The table collects calculated Fermi velocity and density of states near the Fermi level for 10 crystals that contain manganese. The method was LDA, and the program CP2K 2026.2. The calculations use structures that had previously been relaxed with PBEsol. The mean atomic mass follows from the formula of each crystal and is not among the calculated results.

```
crystal,structure,mean atomic mass (u),mean Fermi velocity (×10⁵ m/s),DOS within 0.2 eV of the Fermi level (states/eV per atom)
VMnB2,Amm2,31.9,2.75,0.65
MnB,Cmcm,32.9,3.04,0.49
MnO,P4_2/mmc,35.5,2.85,0.57
MnCo2Si,Heusler,50.2,5.27,0.29
MnFe,CsCl type,55.4,3.40,1.07
MnCo,WC type,56.9,3.23,1.29
MnCoNi,P3m1,57.5,2.51,1.69
MnAlCdCu,P4mm,64.5,4.98,0.41
MnNi2Sn,Heusler,72.8,4.56,0.62
MnNi2Sb,Heusler,73.5,4.44,0.55
```

By and large, the density of states near the Fermi level falls as the Fermi velocity rises in this table, so that a higher Fermi velocity usually means a lower density of states near the Fermi level. Compare MnFe with MnO. The Fermi velocity of MnFe is 3.40 ×10⁵ m/s, that of MnO 2.85 ×10⁵ m/s, and yet the density of states near the Fermi level of MnFe (1.07 states/eV per atom) is higher than that of MnO (0.57 states/eV per atom). Of all the crystals listed, MnCo2Si has the highest Fermi velocity (5.27 ×10⁵ m/s) and MnCoNi the lowest (2.51 ×10⁵ m/s).